A comparison of lattice parameter a and density of states near the Fermi level in crystals of space group I-4m2 that contain silicon

Calculations with PW91 in GPAW 26.7.0 provided the lattice parameter a and density of states near the Fermi level of 6 crystals of space group I-4m2 that contain silicon, which are presented in the following table. The mean atomic mass is determined by the formula of each crystal and is therefore independent of the calculations.

```
crystal  a (Å)  DOS within 0.2 eV of the Fermi level (states/eV per atom)  mean atomic mass (u)
SiGe      5.03                                                      0.381                 50.36
TiSi      4.85                                                      0.403                 37.98
InSi      5.38                                                      0.498                 71.45
GaSi      5.06                                                      0.455                 48.90
SiPb      5.58                                                      0.493                117.64
TaSi      4.88                                                      0.538                104.52
```

Crystals with a higher density of states near the Fermi level tend to have a higher mean atomic mass as well, although the trend is not without exceptions. TiSi and SiGe go against this tendency. TiSi has the higher density of states near the Fermi level of the two (0.403 states/eV per atom against 0.381 states/eV per atom). Yet its mean atomic mass is lower: 37.98 u against 50.36 u. With density of states near the Fermi level values of 0.498 states/eV per atom and 0.493 states/eV per atom, InSi and SiPb are almost indistinguishable in this respect, whereas their mean atomic mass values, 71.45 u and 117.64 u, are clearly distinct. The highest density of states near the Fermi level in the table belongs to TaSi, with 0.538 states/eV per atom. At the other end of the range lies SiGe, with 0.381 states/eV per atom.